Data for crystals of two elements: calculated elastic constant C12, elastic constant C44 and formation energy

Listed here are 8 crystals of two elements with their elastic constant C12, elastic constant C44 and formation energy. These are calculated values, obtained with PET-OMat-S in UPET 0.3.1, not measurements.

| crystal | C12 (GPa) | C44 (GPa) | formation energy (eV/atom) |
|---|---|---|---|
| AlCo (CsCl type) | 134.0 | 140.2 | -0.608 |
| Mn5Co9 (P3m1) | 7.3 | 103.6 | 0.033 |
| LiPt7 (Fm-3m) | 175.4 | 89.0 | -0.259 |
| NbMo3 (Fm-3m) | 144.8 | 73.7 | -0.073 |
| Hf4Tl3 (P6/mmm) | 69.9 | 57.8 | 0.197 |
| Sc3Zn (Cu3Au type) | 41.7 | 39.6 | -0.101 |
| HgPt (P4/mmm) | 105.4 | 36.9 | 0.058 |
| AgS3 (Im-3m) | 43.8 | 28.0 | 0.331 |

The formation energy and the elastic constant C44 tend to run in opposite directions here. Where the formation energy is higher, the elastic constant C44 is mostly lower. Mn5Co9 and Sc3Zn show an exception. The formation energy is higher for Mn5Co9 (0.033 eV/atom, against -0.101 eV/atom for Sc3Zn), yet the elastic constant C44 of Mn5Co9 is higher: 103.6 GPa against 39.6 GPa. The formation energy ranges from -0.608 eV/atom for AlCo to 0.331 eV/atom for AgS3.